### Crystals of space group P-42m and their formation energy and mean nearest-neighbour distance

For 10 crystals of space group P-42m, the table gives formation energy and mean nearest-neighbour distance. The values come from PBEsol calculations run in VASP.

```
crystal	formation energy (eV/atom)	mean nearest-neighbour distance (Å)
Ag8SO3	-0.0556	2.062
ZrHf2TiSe8	-1.0043	2.584
Al4AsPN2	-0.6805	2.070
In4Sb2AsP	-0.1001	2.655
Au8SO3	0.0779	2.054
Ga4As2PN	-0.2233	2.184
Hf2TiGeO8	-3.0666	1.883
Cu8SO3	-0.3168	1.856
ZrHf2TiS8	-1.3135	2.446
Hg4Te2SeS	-0.1448	2.656
```

Formation energy ranges from -3.0666 eV/atom for Hf2TiGeO8 up to 0.0779 eV/atom for Au8SO3. Mean nearest-neighbour distance does not follow formation energy in any clear way here. Split by whether they contain hafnium, the crystals differ in mean formation energy: -1.7948 eV/atom for those 3, -0.2062 eV/atom for the others. In Cu8SO3 -0.3168 eV/atom, Ag8SO3 -0.0556 eV/atom, Au8SO3 0.0779 eV/atom, only one element changes, going down a group, and the formation energy increases every time.